# Calculated volume per atom, elastic constant C44, elastic constant C11 and shear modulus of crystals that contain sulfur

For 14 crystals that contain sulfur we calculated the volume per atom, elastic constant C44, elastic constant C11 and shear modulus with SevenNet-l3i5, using SevenNet. The results are collected in the table below.

| crystal | structure | volume per atom (Å³) | C44 (GPa) | C11 (GPa) | shear modulus (GPa) |
|---|---|---|---|---|---|
| Cd5Te2Se2S | R3m | 31.6 | 11.40 | 60 | 13 |
| TiZnCS | R3m | 17.5 | 11.41 | 98 | 16 |
| Mg3Al2S6 | R3 | 23.6 | 17.15 | 63 | 19 |
| ErS | rock salt | 20.4 | 17.98 | 202 | 33 |
| RbLaZr2S6 | P4/mmm | 25.2 | 20.36 | 140 | 30 |
| Zn2SeS | P3m1 | 22.0 | 20.57 | 98 | 25 |
| CdS | zinc blende | 26.2 | 21.99 | 65 | 15 |
| ZnIn2S4 | I-4 | 25.0 | 22.98 | 45 | 17 |
| BeCd2Se2S | I-4m2 | 24.2 | 23.88 | 83 | 19 |
| Cd2SeS | P4/mmm | 22.4 | 27.99 | 104 | 28 |
| AlInS3 | P6_3/mmc | 21.2 | 39.40 | 113 | 28 |
| Ta3S4 | P6_3/m | 19.2 | 54.63 | 140 | 49 |
| Mg3SO2 | P-3m1 | 12.5 | 57.82 | 208 | 56 |
| Nb4BPS2 | P-3m1 | 15.3 | 89.75 | 202 | 63 |

The shear modulus and the elastic constant C44 broadly increase together across the table. The comparison of ErS with BeCd2Se2S runs counter to this trend. Although ErS has the higher shear modulus of the two (33 GPa against 19 GPa), its elastic constant C44 is lower (17.98 GPa against 23.88 GPa).